**Overview of the calculated work function and surface energy of films with (11-20) faces**

Listed below are the work function and surface energy of 8 films with (11-20) faces, as calculated with LDA using GPAW 26.7.0.

```
crystal         crystal structure   film  work function (eV)  surface energy (J/m²)
ZrHfN2(11-20)               P-6m2  9.4 Å               4.028                  3.051
HfTaN2(11-20)               P-6m2  4.5 Å               4.184                  2.937
NbAlN2(11-20)               P-3m1  7.2 Å               3.949                  2.908
AlIr(11-20)                  R-3m  5.6 Å               4.833                  2.449
MoSiC2(11-20)              P6_3mc  7.7 Å               4.866                  2.252
InAlN2(11-20)                R-3m  6.1 Å               4.871                  2.035
GaAlSb2(11-20)                R3m  6.5 Å               4.995                  0.704
Ga2BiAs(11-20)                R3m  6.3 Å               4.831                  0.571
```

Of the crystals listed, GaAlSb2(11-20) has the largest work function (4.995 eV) and NbAlN2(11-20) the smallest work function (3.949 eV). The work functions and surface energies in the table are broadly anticorrelated: crystals with a larger work function mostly show a lower surface energy. Counter to this tendency, the surface energy of MoSiC2(11-20) (2.252 J/m²) is higher than that of Ga2BiAs(11-20) (0.571 J/m²), even though the work function of MoSiC2(11-20) is larger (4.866 eV vs 4.831 eV). For MoSiC2(11-20) and Ga2BiAs(11-20), nearly identical work functions (4.866 eV vs 4.831 eV) are accompanied by distinctly different surface energies (2.252 J/m² vs 0.571 J/m²).